# Calculated volume per atom and band gap of crystals that contain sulfur

Using r2SCAN in GPAW, the volume per atom and band gap were calculated for 13 crystals that contain sulfur, and these values make up the table below.

| crystal | structure | volume per atom (Å³) | band gap (eV) |
|---|---|---|---|
| Y2SO2 | P-3m1 | 16.4 | 3.41 |
| Ag3PS4 | I-42m | 21.8 | 1.35 |
| Zn4Se3S | P3m1 | 21.8 | 2.00 |
| Ag3SBr | R3 | 22.5 | 0.95 |
| MgZn2Hg2S5 | Imm2 | 22.6 | 1.48 |
| Ga2AgAsSeS | C222_1 | 23.2 | 0.53 |
| HgPtS2 | P3m1 | 23.8 | 0.54 |
| KNbS3 | R3m | 23.9 | 0.73 |
| Ta2S5 | Cmmm | 25.0 | 0.00 |
| Y2SbTe2S | P-3m1 | 28.1 | 0.00 |
| Pb6Te2SeS3 | C2/m | 29.5 | 0.77 |
| SnPbTeS | P4/mmm | 29.7 | 0.00 |
| Cd6Te4SeS | Cm | 32.1 | 0.78 |

There is a tendency in the table for a larger band gap to go together with a smaller volume per atom, even if not every crystal fits it. Not all crystals fit this pattern, as the case of Cd6Te4SeS and Ga2AgAsSeS shows: the band gap of Cd6Te4SeS is larger (0.78 eV against 0.53 eV), while its volume per atom is larger (32.1 Å³ against 23.2 Å³). The mean band gap of the other crystals is 1.22 eV, while the 4 that contain tellurium reach a mean of 0.39 eV.